# Calculated mean nearest-neighbour distance and density of states near the Fermi level of crystals of three elements

For 17 crystals of three elements, the table gives the mean nearest-neighbour distance and density of states near the Fermi level as LDA calculations in Quantum ESPRESSO 7.5 yield them.

```
crystal          structure  mean nearest-neighbour distance (Å)  DOS within 0.2 eV of the Fermi level (states/eV per atom)
TiNbRu4              F-43m                                 2.64                                                       1.14
Ti2AlRu             P4/mmm                                 2.64                                                       0.94
ZrCrMo2               P2/m                                 2.63                                                       0.77
Ir2SiGe            Heusler                                 2.60                                                       1.15
LaOs2Si2            I4/mmm                                 2.55                                                       0.49
BaRh2P2             I4/mmm                                 2.52                                                       0.62
TiGaNi2            Heusler                                 2.49                                                       0.81
GaNi6Si             P4/mmm                                 2.42                                                       0.92
Hf2AsC                R-3m                                 2.40                                                       0.36
ScNi2Si2            I4/mmm                                 2.36                                                       0.69
Mn2FeNi3              Cmmm                                 2.34                                                       1.39
Hf4NbN5             I4/mmm                                 2.20                                                       0.28
Nb4VN5               P-6m2                                 2.16                                                       0.15
ZrVN2                 R-3m                                 2.12                                                       0.47
YCuO3     cubic perovskite                                 2.00                                                       0.20
Cu2NF                P-4m2                                 1.91                                                       0.31
InBN2                P-6m2                                 1.84                                                       0.11
```

- At the top of the range in density of states near the Fermi level stands Mn2FeNi3 with 1.39 states/eV per atom. At the bottom stands InBN2 with 0.11 states/eV per atom.
- A larger mean nearest-neighbour distance usually goes with a higher density of states near the Fermi level, although the trend is not strict.
- Compare ZrCrMo2 with Mn2FeNi3: the mean nearest-neighbour distance of ZrCrMo2, 2.63 Å, exceeds that of Mn2FeNi3, 2.34 Å, yet the density of states near the Fermi level of ZrCrMo2, 0.77 states/eV per atom, is lower than the 1.39 states/eV per atom of Mn2FeNi3.
- The comparison of LaOs2Si2 with GaNi6Si gives a further counterexample. Here LaOs2Si2 has the larger mean nearest-neighbour distance (2.55 Å against 2.42 Å), and its density of states near the Fermi level nonetheless is lower (0.49 states/eV per atom against 0.92 states/eV per atom).